The table below lists the band gaps of 6 crystals of space group R3m that contain nitrogen, calculated with PBE+D2 in Quantum ESPRESSO. Relaxation of the crystal structures had been carried out with PBEsol beforehand. No calculation is behind the mean atomic mass. It is fixed by the formula.

| crystal | band gap (eV) | mean atomic mass (u) |
|---|---|---|
| Ga7P5N2 | 0.00 | 47.92 |
| Ga2AsN | 0.00 | 57.09 |
| Ga2PN | 0.00 | 46.11 |
| InAlN2 | 0.56 | 42.45 |
| GaAlN2 | 2.59 | 31.18 |
| AlBN2 | 2.93 | 16.45 |

For the 3 entries that contain aluminium, the mean band gap comes to 2.03 eV. For the rest it is 0.00 eV. Where band gap is larger, mean atomic mass is usually lower.